# Crystals of three elements compared by maximum atomic spin moments

This table brings together 12 crystals of three elements and their maximum atomic spin moments. The numbers come from LAK calculations run in VASP. All calculations start from crystal structures relaxed with r2SCAN. We did not calculate the mean atomic mass. It is simply worked out from the chemical formula.

| crystal | structure | mean atomic mass (u) | max. spin moment of an atom (μB) |
|---|---|---|---|
| V2AlO4 | spinel | 27.55 | 2.24 |
| MnFeO3 | R3c | 31.76 | 4.12 |
| K3MoBr6 | Fm-3m | 69.27 | 2.54 |
| CrGeO3 | R-3 | 34.52 | 2.77 |
| LiV2O4 | spinel | 24.69 | 1.43 |
| FeHO2 | Cmcm | 22.21 | 4.21 |
| Mn5SiB2 | I4/mcm | 40.55 | 2.78 |
| MnFe2Ni | P4mm | 56.33 | 3.56 |
| InFeO3 | R3c | 43.73 | 4.17 |
| MgCoO2 | R-3m | 28.81 | 2.68 |
| MnFe2Co | P4mm | 56.39 | 3.44 |
| TiAlAg2 | P4/mmm | 72.65 | 0.95 |

We looked for a connection between the maximum atomic spin moment and the mean atomic mass in these data, but there is no clear one. Of all the crystals in the table, FeHO2 has the largest maximum atomic spin moment at 4.21 μB, while TiAlAg2 has the smallest maximum atomic spin moment at 0.95 μB. With maximum atomic spin moment values of 4.21 μB and 4.17 μB, FeHO2 and InFeO3 are hard to tell apart, but their mean atomic mass of 22.21 u and 43.73 u sets them clearly apart. Taking the 5 crystals that contain iron on their own, their maximum atomic spin moment averages 3.90 μB. For the remaining crystals the mean is 2.20 μB.